Calculations with HSE06 in the unnamed plane-wave code give the distance to the site's neighbours, substitution energy and maximum atomic spin moment for the 7 manganese-doped crystals in the table below.

| crystal | crystal structure | defect | mean distance to neighbours (Å) | substitution energy (eV) | max. spin moment of an atom (μB) |
|---|---|---|---|---|---|
| GeO2 | P3_121 | Mn-doped, cell of 27 atoms | 1.753 | 1.8 | 2.506 |
| Si2N2O | Cmc2_1 | Mn-doped, cell of 40 atoms | 1.817 | 4.9 | 2.590 |
| ZnO | zinc blende | Mn-doped, cell of 54 atoms | 2.037 | -0.6 | 4.237 |
| CaF2 | fluorite | Mn-doped, cell of 24 atoms | 2.299 | 3.8 | 4.619 |
| TiCr2 | cubic Laves | Mn-doped, cell of 24 atoms | 2.382 | 0.4 | 4.005 |
| MgSe | zinc blende | Mn-doped, cell of 54 atoms | 2.570 | 0.7 | 4.563 |
| ZnTe | zinc blende | Mn-doped, cell of 32 atoms | 2.740 | -0.2 | 4.612 |

If we compare two crystals, the one with the larger distance to the site's neighbours will in most cases also have the larger maximum atomic spin moment. Mn-doped MgSe and Mn-doped CaF2 go against the tendency. Although the distance to the site's neighbours of Mn-doped MgSe is larger (2.570 Å versus 2.299 Å), its maximum atomic spin moment is smaller than that of Mn-doped CaF2 (4.563 μB versus 4.619 μB). The mean distance to the site's neighbours is 1.869 Å for the 3 crystals that contain oxygen and 2.498 Å for all the others. We consider neutral defects only, with energies for atoms exchanged with the pure elements.